### Calculated shear modulus, mean nearest-neighbour distance, density and formation energy of crystals that contain carbon

Using UPET with PET-OMat-S, we calculated the shear modulus, mean nearest-neighbour distance, density and formation energy of 8 crystals that contain carbon. The table summarizes the values.

| crystal | structure | shear modulus (GPa) | mean nearest-neighbour distance (Å) | density (g/cm³) | formation energy (eV/atom) |
|---|---|---|---|---|---|
| Si5SnC4 | Cm | 58.00 | 1.8750 | 3.9 | 0.547 |
| CrWMoC2 | R3m | 78.26 | 2.0604 | 10.7 | 0.027 |
| AlW3C2 | P6_3/mmc | 100.57 | 2.2456 | 13.3 | 0.072 |
| Fe3SnC | Pm-3m | 116.40 | 2.0703 | 8.9 | 0.014 |
| Hf2Nb4B2C3 | C2 | 142.42 | 2.2129 | 9.0 | -0.675 |
| Zr3CN2 | C2/m | 150.41 | 2.3050 | 7.0 | -1.558 |
| ScReC2 | P6_3/mmc | 167.97 | 2.1878 | 9.8 | -0.393 |
| ZrTa3C4 | C2/m | 185.31 | 2.2436 | 12.2 | -0.729 |

At the upper end of the shear modulus values is ZrTa3C4, with 185.31 GPa. At the lower end is Si5SnC4, with 58.00 GPa. The shear modulus and the formation energy mostly move in opposite directions. A crystal with a higher shear modulus usually has a lower formation energy. Comparing AlW3C2 with CrWMoC2 shows an exception. The shear modulus of AlW3C2 is higher (100.57 GPa against 78.26 GPa), while its formation energy is higher (0.072 eV/atom against 0.027 eV/atom).